Numerical experiment: ionisation energy and band gap of films with (110) faces

The table lists the ionisation energy and band gap of 8 films with (110) faces, all calculated with r2SCAN in GPAW.

```
crystal       crystal structure             film  ionisation energy (eV)  band gap (eV)
Na3Sb(110)                Fm-3m           10.7 Å                     3.4          0.670
Si(110)                    Ia-3  9.3 Å, H-capped                     4.7          0.780
HgS(110)            zinc blende            8.3 Å                     5.8          1.032
CdSe(110)           zinc blende           10.9 Å                     5.9          1.623
Ge2N2O(110)              Cmc2_1            4.9 Å                     6.8          2.432
SiO2(110)                 I-42d            5.3 Å                     7.7          4.967
Li3ICl2(110)             I4/mmm           13.7 Å                     6.5          5.434
Rb2SiF6(110)              Fm-3m           12.2 Å                     8.5          7.669
```

Sorting the table by ionisation energy shows the band gap increasing for the most part. An exception is Ge2N2O(110): its ionisation energy is higher than that of Li3ICl2(110) (6.8 eV against 6.5 eV), yet its band gap is smaller (2.432 eV against 5.434 eV). Of the crystals in the table, Rb2SiF6(110) has the highest ionisation energy, at 8.5 eV, and Na3Sb(110) the lowest, at 3.4 eV.